Here are the change in volume per atom, density of states near the Fermi level and distance to the site's neighbours I calculated for 19 point defects in crystals that contain molybdenum, using PBE as implemented in Quantum ESPRESSO 7.5.

```
crystal     crystal structure                                                            defect  change in volume (%)  DOS within 0.4 eV of the Fermi level (states/eV per atom)  mean distance to neighbours (Å)
MoP                   WC type                                                             25% S                 0.106                                                       0.41                           2.4601
HfTiMo2Si4               Pmm2                                                          12.5% Ge                 0.888                                                       0.61                           2.8775
TaMoN                  P4/nmm                                         F-doped, cell of 24 atoms                 1.941                                                       0.34                           2.4028
MoSiC2                  P-4m2                                                             25% B                 3.668                                                       0.59                           2.0823
Mo3Ge                   Pm-3n                                                            25% Ga                 0.030                                                       0.51                           2.7755
MoSi2C3                  P3m1                                         B-doped, cell of 48 atoms                 0.474                                                       0.33                           2.1079
W5Mo2                  I4/mmm                                                            25% Nb                 0.906                                                       0.48                           2.7683
CrMoB4                   R-3m                                                           4.17% P                 2.738                                                       0.37                           1.8607
NbMoN2               P6_3/mmc                                         O-doped, cell of 32 atoms                 0.286                                                       0.36                           2.2500
Mo                        bcc                                                          3.12% Pb                 1.465                                                       0.63                           2.8482
MoN                    P6_3mc                                                           12.5% O                 0.373                                                       0.38                           2.2370
TaMoN2                  P-3m1                                                             25% C                 1.451                                                       0.33                           2.2111
VMoC                       Cm                   25% Nb, +1% biaxial strain in the (11-20) plane                 1.696                                                       0.50                           2.1334
Ru5Mo3                   Pmm2  W-doped, +3% biaxial strain in the (001) plane, cell of 32 atoms                -0.030                                                       1.01                           2.8013
Mo5Ge3                 I4/mcm                                                          16.7% As                 0.135                                                       0.73                           2.6570
Ta2NbMo4                 Fmm2                                                           12.5% W                 0.100                                                       0.68                           2.9651
MoO2                 P4_2/mnm                                        Ta-doped, cell of 24 atoms                 0.988                                                       0.39                           2.0093
ZrMo2             cubic Laves                                        Hf-doped, cell of 24 atoms                -0.191                                                       0.63                           3.1840
TiCo3Ir3Mo                 Pm                                                          16.7% Ru                -0.296                                                       0.94                           2.6474
```

The density of states near the Fermi level follows the distance to the site's neighbours fairly well, in the sense that crystals whose distance to the site's neighbours is larger mostly have a higher density of states near the Fermi level too. Not every pair fits, though. F-doped TaMoN has a distance to the site's neighbours of 2.4028 Å and MoSiC2 with 25% B one of 2.0823 Å, so F-doped TaMoN is the one with the larger distance to the site's neighbours, and still its density of states near the Fermi level of 0.34 states/eV per atom is lower than the 0.59 states/eV per atom of MoSiC2 with 25% B. I also found HfTiMo2Si4 with 12.5% Ge and TiCo3Ir3Mo with 16.7% Ru running the other way. The distance to the site's neighbours of HfTiMo2Si4 with 12.5% Ge is larger than that of TiCo3Ir3Mo with 16.7% Ru, 2.8775 Å versus 2.6474 Å, and yet the density of states near the Fermi level of HfTiMo2Si4 with 12.5% Ge is lower, at 0.61 states/eV per atom versus 0.94 states/eV per atom. W5Mo2 with 25% Nb and W-doped Ru5Mo3 have nearly the same distance to the site's neighbours, 2.7683 Å and 2.8013 Å, yet their densities of states near the Fermi level differ clearly, at 0.48 states/eV per atom and 1.01 states/eV per atom. No crystal in the table has a distance to the site's neighbours above that of Hf-doped ZrMo2, which is 3.1840 Å, or below that of CrMoB4 with 4.17% P, which is 1.8607 Å. Among the crystals that contain carbon, of which there are 3, the mean distance to the site's neighbours comes to 2.1079 Å. The other crystals have a mean of 2.5597 Å.